This section reports calculated values of the bulk modulus, elastic constant C33 and transverse speed of sound for 14 crystals of two elements. All calculations were carried out in UPET at the PET-OMat-S level.

| crystal | structure | bulk modulus (GPa) | C33 (GPa) | transverse speed of sound (km/s) |
|---|---|---|---|---|
| NiPd | P4/mmm | 175.10 | 212 | 2.5 |
| Al3Fe4 | I4/mmm | 118.68 | 160 | 3.3 |
| Y2O3 | P-4m2 | 109.18 | 219 | 3.5 |
| Nb2N3 | P-3m1 | 296.15 | 682 | 4.9 |
| WGe | WC type | 206.34 | 335 | 2.4 |
| Ni3Pd | P4/mmm | 191.48 | 230 | 2.8 |
| LiAg2 | CdI2 type | 56.65 | 90 | 1.6 |
| CoNi3 | R-3m | 197.50 | 380 | 3.3 |
| Th2Ag | I4/mcm | 70.85 | 107 | 1.3 |
| Ta6Al7 | R-3m | 153.43 | 292 | 2.9 |
| AlCu | NiAs type | 108.39 | 233 | 2.6 |
| Th5Sn3 | P6_3/mcm | 69.38 | 123 | 1.8 |
| ZnSe | P4_2/mnm | 51.60 | 103 | 2.0 |
| Co5Ru3 | P-6m2 | 217.24 | 398 | 3.4 |

- Of all crystals listed, Nb2N3 shows the highest bulk modulus (296.15 GPa). At the other end of the range stands ZnSe, with 51.60 GPa.
- Ordering the crystals by elastic constant C33 shows that the bulk modulus mostly follows. Those with a higher elastic constant C33 usually have a higher bulk modulus.
- Against this tendency, AlCu has a higher elastic constant C33 than NiPd (233 GPa and 212 GPa) but a lower bulk modulus (108.39 GPa and 175.10 GPa).
- Another case of this kind concerns Ta6Al7 and Ni3Pd. The elastic constant C33 of Ta6Al7, at 292 GPa, is higher than the 230 GPa found for Ni3Pd. Nevertheless, its bulk modulus is lower, with 153.43 GPa compared with 191.48 GPa.